We calculated the maximum atomic spin moment and effective electron mass for 6 crystals of three elements and collected the results in the table below. The method was r2SCAN, and the program was the unnamed code. Before these calculations, the crystal structures had been relaxed with PBE.

| crystal | structure | max. spin moment of an atom (μB) | electron mass (mₑ) |
|---|---|---|---|
| CaMnO2 | I4_1/amd | 4.274 | 0.954 |
| NaMnO2 | C2/m | 3.218 | 1.733 |
| CaMnSe2 | I4_1/amd | 4.474 | 0.560 |
| Hf11VO24 | Pmm2 | 0.778 | 3.532 |
| HfCoO3 | R-3 | 2.579 | 2.434 |
| TaVO4 | Cmc2_1 | 1.570 | 1.662 |

The maximum atomic spin moment was largest for CaMnSe2 at 4.474 μB and smallest for Hf11VO24 at 0.778 μB. When we sorted the crystals by effective electron mass, the maximum atomic spin moment mostly went the other way: where the effective electron mass was larger, the maximum atomic spin moment was usually smaller.

The trend did not hold for every pair. NaMnO2 had the larger effective electron mass (1.733 mₑ against 1.662 mₑ), yet its maximum atomic spin moment (3.218 μB) was larger than that of TaVO4 (1.570 μB). It was also useful to average by group. For the 3 crystals that contain manganese, the mean maximum atomic spin moment came to 3.989 μB, compared with 1.642 μB for the remaining crystals.